# Calculated electron affinity, ionisation energy and minimum direct gap of films with (110) faces

I've put the electron affinity, ionisation energy and minimum direct gap of 8 films with (110) faces into the table below. The figures come from HSE06@PBE calculations run in GPAW 26.7.0. For the geometries, I used structures that had been relaxed with r2SCAN beforehand.

```
crystal        crystal structure    film  electron affinity (eV)  ionisation energy (eV)  minimum direct gap (eV)
Si2N2O(110)               Cmc2_1   9.4 Å                   2.472                    7.64                      5.4
CsKF2(110)                P4/mmm  11.4 Å                   0.643                    6.89                      6.2
CdS(110)             zinc blende  12.4 Å                   4.301                    6.65                      2.3
ZnSe(110)            zinc blende   6.0 Å                   3.443                    6.36                      2.9
ZnTe(110)            zinc blende  17.1 Å                   3.263                    5.62                      2.4
NaLiSiH6(110)              F-43m   7.5 Å                   2.563                    5.29                      2.7
GaAs(110)            zinc blende  10.0 Å                   3.916                    5.28                      1.7
SrCaTe2(110)              P4/mmm  16.2 Å                   2.366                    4.99                      2.6
```

Of all the crystals here, CdS(110) has the largest electron affinity (4.301 eV) and CsKF2(110) the smallest (0.643 eV). There is a general tendency for the electron affinity to be smaller where the minimum direct gap is larger. There are exceptions, such as ZnSe(110) compared with SrCaTe2(110). The minimum direct gap is larger for ZnSe(110), at 2.9 eV rather than 2.6 eV, and yet the electron affinity is larger, at 3.443 eV rather than 2.366 eV.